## Calculated electron affinity and minimum direct gap across films that contain silicon

Below are 14 films that contain silicon. For each one the table gives the electron affinity and minimum direct gap, as calculated with r2SCAN in the unnamed plane-wave code. The structures used here had been relaxed beforehand with a different method, PBEsol.

```
crystal           crystal structure             film  electron affinity (eV)  minimum direct gap (eV)
HfSiO4(100)                  Pmn2_1            8.9 Å                     2.2                    3.749
Si2Ge3Sn(11-20)                P3m1  4.0 Å, H-capped                     2.8                    2.303
Sc2Si2O7(110)                  C2/m            5.1 Å                     3.0                    4.328
TiSiN2O(010)                     Cc            8.7 Å                     3.2                    2.102
SiGe(100)                      C2/c  9.6 Å, H-capped                     3.5                    1.331
SiGeSn2(11-20)                  R3m  8.5 Å, H-capped                     3.7                    1.157
Si4Ge3SnC2(010)                  Cm            3.6 Å                     4.0                    1.101
TaSiC2(11-20)                   R3m            6.4 Å                     4.0                    0.542
Si3GeSnC3(11-20)                R3m            6.7 Å                     4.3                    0.614
SiGe2C(11-20)                  P3m1            8.8 Å                     4.5                    0.236
Si2GeC(100)                  Pmn2_1            8.5 Å                     4.5                    0.885
Si5Ge4C(11-20)                  R3m            3.8 Å                     4.5                    0.811
Si9C(11-20)                     R3m            3.7 Å                     4.6                    0.844
Si5Ge3C2(010)                    Cm            7.1 Å                     4.8                    0.370
```

At the top end of the electron affinity range sits Si5Ge3C2(010) with 4.8 eV, and at the bottom end sits HfSiO4(100) with 2.2 eV. There is a general tendency for the electron affinity to be smaller in crystals whose minimum direct gap is larger. Exceptions exist. For Si2GeC(100), the minimum direct gap is 0.885 eV and the electron affinity 4.5 eV, for TaSiC2(11-20) they are 0.542 eV and 4.0 eV, so the minimum direct gap of Si2GeC(100) is larger while its electron affinity is larger. On average, the electron affinity is 4.4 eV for the 8 crystals that contain carbon, and 3.1 eV for the others.